Formation energy and band gap of crystals that contain chlorine

For 18 crystals that contain chlorine, the formation energy and band gap were calculated with r2SCAN using GPAW. The values are given below. No calculation is needed for the mean atomic mass, which is fixed by the formula of each crystal.

| crystal | formation energy (eV/atom) | mean atomic mass (u) | band gap (eV) |
|---|---|---|---|
| Cs2LiBiCl6 (Fm-3m) | -1.864 | 69 | 4.023 |
| CsAsCl4 (Cmmm) | -1.174 | 58 | 2.204 |
| Mn4AsC2Cl (P-6m2) | -0.176 | 44 | 0.000 |
| Cs2BrCl (R-3m) | -2.183 | 95 | 5.071 |
| Cs4ZnHgCl8 (Pm) | -1.828 | 77 | 3.620 |
| K2WCl6 (Fm-3m) | -1.547 | 53 | 0.000 |
| Ca3AsCl3 (Pm-3m) | -2.312 | 43 | 2.202 |
| Bi2AsSeCl (I-4m2) | -0.018 | 121 | 0.000 |
| Fe4AsC2Cl (P-6m2) | 0.249 | 45 | 0.000 |
| Cs2InAgCl6 (Fm-3m) | -1.687 | 70 | 1.564 |
| Cs2SiCl6 (Fm-3m) | -1.803 | 56 | 3.849 |
| CsPbBrCl2 (P4/mmm) | -1.707 | 98 | 2.066 |
| K3LaCl6 (Fm-3m) | -2.347 | 47 | 5.231 |
| Cs2AgSbCl6 (Fm-3m) | -1.524 | 71 | 1.615 |
| Cs2InTlCl6 (P4/mmm) | -1.646 | 80 | 0.000 |
| Ca2SnPCl3 (P4/mmm) | -1.723 | 48 | 0.000 |
| CsTl3Sn2Cl12 (P-4m2) | -1.380 | 78 | 3.014 |
| Y3CCl5 (P-62m) | -1.444 | 51 | 1.320 |

Similar formation energy does not mean similar band gap here: Ca3AsCl3 and K3LaCl6 are at -2.312 eV/atom and -2.347 eV/atom in formation energy, but at 2.202 eV and 5.231 eV in band gap. Where a crystal has a higher formation energy than another, its band gap is in most cases smaller. Exceptions exist, such as CsAsCl4 compared with Ca2SnPCl3. The formation energy of CsAsCl4 (-1.174 eV/atom) is higher than that of Ca2SnPCl3 (-1.723 eV/atom), but its band gap (2.204 eV) is larger than 0.000 eV. When only the 3 crystals that contain carbon are considered, the mean band gap is 0.440 eV. The rest average 2.297 eV. It cannot be concluded from such calculations that every one of these crystals can be synthesised. Some are known only as hypothetical structures.